# Minimum optical phonon frequency, volume per atom and density of crystals of space group P6_3/mmc that contain arsenic

The following table gives the minimum optical phonon frequency, volume per atom and density of 9 crystals of space group P6_3/mmc that contain arsenic. The values are results of MACE-MPA-0 calculations carried out in MACE 0.3.16. Only the mean atomic mass is not a computed value. It is given by the formula of each crystal.

```
crystal   min. optical phonon at Γ (cm⁻¹)  volume per atom (Å³)  mean atomic mass (u)  density (g/cm³)
KPbAs                                 -51                 35.84                   107             4.96
CaAuAs                                 33                 22.72                   104             7.60
Rb3As                                  35                 43.78                    83             3.14
CaAgAs                                -46                 22.70                    74             5.44
Nb2SiAs                               104                 17.34                    72             6.91
Nb2AsC                                 83                 14.61                    68             7.75
Na3As                                  62                 25.36                    36             2.36
Ca3BAsO3                               69                 16.84                    32             3.13
Li3As                                  82                 16.30                    24             2.44
```

The minimum optical phonon frequency ranges from -51 cm⁻¹ for KPbAs to 104 cm⁻¹ for Nb2SiAs. The volume per atom and the minimum optical phonon frequency broadly run against each other: crystals whose volume per atom is larger mostly have a lower minimum optical phonon frequency. A departure from this is found for Rb3As and CaAgAs. Although the volume per atom of Rb3As is larger (43.78 Å³ versus 22.70 Å³), its minimum optical phonon frequency is higher (35 cm⁻¹ versus -46 cm⁻¹). The same holds for Nb2SiAs relative to Li3As. Its volume per atom is larger (17.34 Å³ against 16.30 Å³), while its minimum optical phonon frequency is higher (104 cm⁻¹ against 82 cm⁻¹). Any negative phonon frequency in the table is to be read as an imaginary frequency. It indicates that the structure is unstable in this form.